Calculated change in volume per atom and distance to the site's neighbours of point defects in crystals that contain germanium

For 16 point defects in crystals that contain germanium, the change in volume per atom and distance to the site's neighbours were calculated with PBE using GPAW 26.7.0, and the results are collected in the following table.

| crystal | crystal structure | defect | change in volume (%) | mean distance to neighbours (Å) |
|---|---|---|---|---|
| Si5Ge3 | P3m1 | P-doped, −3% biaxial strain in the (0001) plane, cell of 32 atoms | -0.153 | 2.37 |
| Si4Ge | Cm | P-doped, cell of 30 atoms | -0.725 | 2.38 |
| Si7Ge | Pm | Ga-doped, cell of 32 atoms | 0.477 | 2.44 |
| Si5Ge | Imm2 | Al-doped, cell of 30 atoms | 0.403 | 2.45 |
| SiGe | zinc blende | 6.25% As | 0.115 | 2.46 |
| Ge | P4_32_12 | P-doped, cell of 24 atoms | -0.438 | 2.47 |
| Si2Ge3Sn | P3m1 | Ga-doped, cell of 36 atoms | 0.025 | 2.50 |
| Si5Ge6Sn | P-4m2 | 20% Al | 1.806 | 2.53 |
| Ru5Si4Ge | R-3m | 25% Al | 0.662 | 2.58 |
| SiGe2 | P3m1 | 12.5% In | 3.808 | 2.62 |
| Si3GeSn4 | Pmm2 | 16.7% As | 1.735 | 2.64 |
| Si3Ge5Sn2 | Cm | Sb-doped, cell of 30 atoms | 1.606 | 2.69 |
| MoSiGe | Pmn2_1 | 25% Al | -0.064 | 2.75 |
| Ge7Sn3 | Cm | 11.1% Sb | 0.819 | 2.78 |
| SrGe2 | CdI2 type | La-doped, cell of 27 atoms | -1.034 | 3.16 |
| BaSrZn2Ge2 | P-6m2 | La-doped, cell of 24 atoms | -2.498 | 3.46 |

Judging from these values, distance to the site's neighbours and change in volume per atom are not related in any evident manner. Of all the entries, La-doped BaSrZn2Ge2 reaches the largest distance to the site's neighbours and P-doped Si5Ge3 the smallest distance to the site's neighbours, at 3.46 Å and 2.37 Å respectively.